## Calculated formation energies of crystals that contain molybdenum

This brief covers 14 crystals that contain molybdenum. Their formation energies, as listed in the table, were calculated with PBE in CP2K 2026.2. Unlike the other columns, the mean atomic mass is determined by the formula alone.

| crystal | formation energy (eV/atom) | mean atomic mass (u) |
|---|---|---|
| CoMoSi (Pnma) | −0.4393 | 61 |
| HfMo5CN5 (P3m1) | −0.5456 | 62 |
| Mo2GeC (P-4m2) | 0.5116 | 69 |
| Ta2MoC3 (I4/mmm) | −0.4418 | 82 |
| NbMoAs2 (P2_1/m) | −0.4051 | 85 |
| MoSnPbC (P3m1) | 0.9327 | 108 |
| NbAgIrMo (Pmm2) | 0.0692 | 122 |
| Hf2MoSiN4 (P4mm) | −0.9360 | 67 |
| TiMo4 (Fmmm) | −0.0567 | 86 |
| Al3Mo5 (I4/mcm) | −0.1370 | 70 |
| PtMo3 (Pm-3n) | −0.1112 | 121 |
| Ni2Mo (P6_3/mmc) | 0.0037 | 71 |
| Ti2TaVMo2 (Pmma) | 0.1068 | 87 |
| ZrMo5N6 (C2/m) | −0.6111 | 55 |

A higher mean atomic mass is, for the most part, accompanied by a higher formation energy. PtMo3 and Mo2GeC run against this tendency. The mean atomic mass of PtMo3 is higher (121 u against 69 u), yet its formation energy is lower (−0.1112 eV/atom against 0.5116 eV/atom). A mean formation energy of −0.6976 eV/atom is found for the 3 entries that contain nitrogen, as against 0.0030 eV/atom for the others. Among the crystals listed, MoSnPbC has the highest formation energy (0.9327 eV/atom) and Hf2MoSiN4 the lowest (−0.9360 eV/atom).